## Table: change in volume per atom and distance to the site's neighbours of point defects in crystals that contain silicon

Below: change in volume per atom and distance to the site's neighbours for 14 point defects in crystals that contain silicon, as calculated with MACE-MPA-0+D3(BJ) in MACE.

| crystal | crystal structure | defect | change in volume (%) | mean distance to neighbours (Å) |
|---|---|---|---|---|
| HfSiO4 | I-4m2 | B-doped, +1% biaxial strain in the (001) plane, cell of 24 atoms | -3.0 | 1.4743 |
| SiGeSnN4 | I2_12_12_1 | Ce-doped, cell of 28 atoms | -2.1 | 2.2367 |
| SiGe2Sn3N8 | Pm | 6.25% C | -0.3 | 1.8188 |
| SiC | R3m | P-doped, −1% biaxial strain in the (111) plane, cell of 32 atoms | -0.2 | 1.8169 |
| ZrPtSi | half-Heusler | P-doped, cell of 24 atoms | -0.2 | 2.6382 |
| SiGe5N8 | Pm | Al-doped, cell of 28 atoms | 0.1 | 1.8401 |
| Si2SnN4 | Cc | O-doped, cell of 28 atoms | 0.4 | 1.8007 |
| Si5SnC6 | P3m1 | B-doped, cell of 48 atoms | 0.6 | 1.9375 |
| Al2SiO5 | P-1 | Ge-doped, cell of 32 atoms | 0.8 | 1.9429 |
| In4SiGe3O14 | R-3m | Ga-doped, cell of 44 atoms | 0.8 | 1.9874 |
| SiO2 | P6_322 | Ge-doped, cell of 36 atoms | 0.9 | 1.7398 |
| Mg2SiSnN4 | C2 | Ge-doped, cell of 32 atoms | 1.5 | 1.8820 |
| Mg4Si3SnN8 | C2 | Ge-doped, cell of 32 atoms | 1.6 | 1.8942 |
| Si4SnC5 | R3m | 20% B | 2.2 | 2.2090 |

The change in volume per atom and the distance to the site's neighbours did not follow each other in any clear way here. Of the crystals in the table, P-doped ZrPtSi had the largest distance to the site's neighbours (2.6382 Å) and B-doped HfSiO4 the smallest distance to the site's neighbours (1.4743 Å).